We compute the electronic permittivity, lattice parameter a and lattice parameter b of 6 crystals of space group P2/m with LDA, using VASP, and collect the results in the table below.

```
crystal    electronic relative permittivity  a (Å)  b (Å)
YScGaInN4                             9.156   5.44   3.25
ZrHf3O8                               4.853   4.79   3.19
Sc2AlInN4                             8.434   5.31   3.13
YAlGa2N4                              8.221   5.22   3.12
ZrTi3O8                               7.251   4.61   3.01
ZrGe3O8                               4.666   4.49   2.96
```

The lattice parameter a and the electronic permittivity follow a common trend: where the lattice parameter a is larger, the electronic permittivity is usually higher too. ZrHf3O8 and ZrTi3O8 illustrate a departure: the lattice parameter a is 4.79 Å for ZrHf3O8 and 4.61 Å for ZrTi3O8, but the electronic permittivity of ZrHf3O8 (4.853) is lower than that of ZrTi3O8 (7.251).